# Calculated change in volume per atom and distance to the site's neighbours of point defects in crystals that contain selenium

Using PET-MAD-S 1.6+D3(BJ) as implemented in UPET, we obtain the change in volume per atom and distance to the site's neighbours of 11 point defects in crystals that contain selenium, shown in the table.

| crystal | crystal structure | defect | change in volume (%) | mean distance to neighbours (Å) |
|---|---|---|---|---|
| Sb2Se3 | Pnma | 4.17% As | -0.4 | 2.69 |
| ZrSe3 | P2_1/m | 4.17% Bi | 0.7 | 3.03 |
| MgH2SeO5 | C2/c | S-doped, cell of 36 atoms | -2.1 | 1.48 |
| InSe | R3m | 12.5% Al | -2.0 | 2.51 |
| Mo4Te3Se5 | P3m1 | S-doped, cell of 36 atoms | -0.5 | 2.42 |
| Sn4Se3S5 | P3m1 | Sb-doped, cell of 36 atoms | 0.0 | 2.62 |
| Mo4Se3S5 | Pm | 10% Cl | -0.1 | 2.49 |
| ZrTiSe2S2 | P3m1 | 25% As, −3% biaxial strain in the (0001) plane | -0.6 | 2.77 |
| WMoSe2S2 | R3m | Cl-doped, cell of 24 atoms | 0.1 | 2.49 |
| Sn3SeS5 | Cm | 6.67% As | 0.6 | 2.67 |
| BiSbSe3 | Pnma | 25% Sn | -1.3 | 3.06 |

The largest distance to the site's neighbours belongs to BiSbSe3 with 25% Sn, with 3.06 Å. At the other end, the distance to the site's neighbours of S-doped MgH2SeO5 is smallest, with 1.48 Å. No consistent trend links the distance to the site's neighbours to the change in volume per atom among the crystals listed.